### Calculated band gap and ionisation energy of films that contain aluminium

Given below are band gap and ionisation energy of 6 films that contain aluminium, as calculated with PBE+D3(BJ) using PySCF 2.15.1. Relaxation of the structures was done earlier, with PBE, a different method.

```json
[
  {"crystal": "Al5As4P(11-20)", "crystal structure": "R3m", "film": "8.0 Å", "band gap (eV)": 1.2, "ionisation energy (eV)": 5.53},
  {"crystal": "Al6As5P(010)", "crystal structure": "Cm", "film": "18.1 Å", "band gap (eV)": 1.0, "ionisation energy (eV)": 5.26},
  {"crystal": "Al3SbAs2(010)", "crystal structure": "Imm2", "film": "18.8 Å", "band gap (eV)": 0.6, "ionisation energy (eV)": 4.90},
  {"crystal": "Al5SbAs3P(010)", "crystal structure": "Imm2", "film": "8.2 Å", "band gap (eV)": 0.8, "ionisation energy (eV)": 4.90},
  {"crystal": "Al2GaAsP2(11-20)", "crystal structure": "P3m1", "film": "7.9 Å", "band gap (eV)": 1.3, "ionisation energy (eV)": 5.58},
  {"crystal": "AlAs(10-10)", "crystal structure": "wurtzite", "film": "3.5 Å", "band gap (eV)": 2.5, "ionisation energy (eV)": 5.52}
]
```

For Al5As4P(11-20) and AlAs(10-10), the ionisation energy is nearly identical (5.53 eV, 5.52 eV), while the band gap is clearly different (1.2 eV, 2.5 eV). A higher ionisation energy mostly goes with a larger band gap here. Compare Al5As4P(11-20) (ionisation energy 5.53 eV, band gap 1.2 eV) with AlAs(10-10) (ionisation energy 5.52 eV, band gap 2.5 eV). Al5As4P(11-20) has the higher ionisation energy, yet the smaller band gap.